This table collects the surface energy and electron affinity of 14 films that contain cadmium. The values come from r2SCAN calculations carried out in VASP 6.6.1.

| crystal | crystal structure | film | surface energy (J/m²) | electron affinity (eV) |
|---|---|---|---|---|
| CdPb4Te4S(11-20) | R3m | 8.8 Å | 0.21 | 3.65 |
| ZnCd4Te5(11-20) | R3m | 4.5 Å | 0.22 | 3.21 |
| CdHg4S5(100) | Imm2 | 4.2 Å | 0.23 | 4.19 |
| Ga4CdBi4S(010) | R3m | 8.9 Å | 0.35 | 3.77 |
| Na4ZnCdS4(001) | I222 | 10.9 Å | 0.35 | 2.31 |
| MgCd2Te2Se(010) | Cm | 6.7 Å | 0.35 | 3.54 |
| KCdSb(100) | P4/nmm | 4.8 Å | 0.35 | 2.07 |
| Cd5Se4S(100) | Imm2 | 8.7 Å | 0.37 | 4.20 |
| CdSiBi2(110) | I-42d | 6.9 Å | 0.37 | 4.45 |
| Cd5SeS4(100) | Imm2 | 8.3 Å | 0.43 | 4.18 |
| Cd2SeS(10-10) | P6_3mc | 11.0 Å | 0.45 | 4.59 |
| CdZnS2(11-20) | R3m | 5.9 Å | 0.48 | 3.71 |
| CdS(10-10) | NiAs type | 6.6 Å | 0.54 | 4.66 |
| CdAg2SiS4(100) | I-42m | 13.8 Å | 0.73 | 5.16 |

Of all entries, CdAg2SiS4(100) has the largest electron affinity, at 5.16 eV. KCdSb(100) has the smallest, at 2.07 eV. Crystals with a larger electron affinity tend to have a higher surface energy as well. An exception is CdPb4Te4S(11-20). With a larger electron affinity than KCdSb(100) (3.65 eV and 2.07 eV), it has the lower surface energy (0.21 J/m² and 0.35 J/m²).